Table of density, volume per atom and density of states near the Fermi level for crystals of space group I4/mmm

Calculations with rVV10 in VASP gave the density, volume per atom and density of states near the Fermi level shown below for 12 crystals of space group I4/mmm. No calculation is needed for the mean atomic mass, which follows from the formula.

| crystal | mean atomic mass (u) | density (g/cm³) | volume per atom (Å³) | DOS within 0.2 eV of the Fermi level (states/eV per atom) |
|---|---|---|---|---|
| Tl4BiSb3 | 173.97 | 9.09 | 31.77 | 0.548 |
| InAg4Sn2Sb | 113.19 | 7.49 | 25.10 | 0.514 |
| Hf2CS2 | 86.62 | 6.94 | 20.73 | 0.117 |
| Ti2CS2 | 34.37 | 3.19 | 17.89 | 0.366 |
| LaNi2Si2 | 62.49 | 6.21 | 16.71 | 0.768 |
| TiAl3 | 32.20 | 3.37 | 15.85 | 0.438 |
| Al2Pt | 83.01 | 8.82 | 15.62 | 0.250 |
| Al2Mo | 49.97 | 5.33 | 15.57 | 0.944 |
| Al2Cu | 39.17 | 4.42 | 14.71 | 0.348 |
| WSi2 | 80.00 | 9.57 | 13.89 | 0.102 |
| MoSi2 | 50.71 | 6.11 | 13.78 | 0.090 |
| InCo2Ni | 72.84 | 9.02 | 13.41 | 1.335 |

Crystals with a higher density mostly have a higher mean atomic mass as well. WSi2 departs from the tendency relative to InAg4Sn2Sb: a higher density (9.57 g/cm³ against 7.49 g/cm³) with a lower mean atomic mass (80.00 u against 113.19 u).

Volume per atom: 25.10 Å³ for InAg4Sn2Sb, 13.89 Å³ for WSi2. This explains why InAg4Sn2Sb is less dense than WSi2 despite its heavier atoms, as density equals mean atomic mass over volume per atom. Of all entries, WSi2 has the highest density (9.57 g/cm³). The lowest belongs to Ti2CS2 (3.19 g/cm³).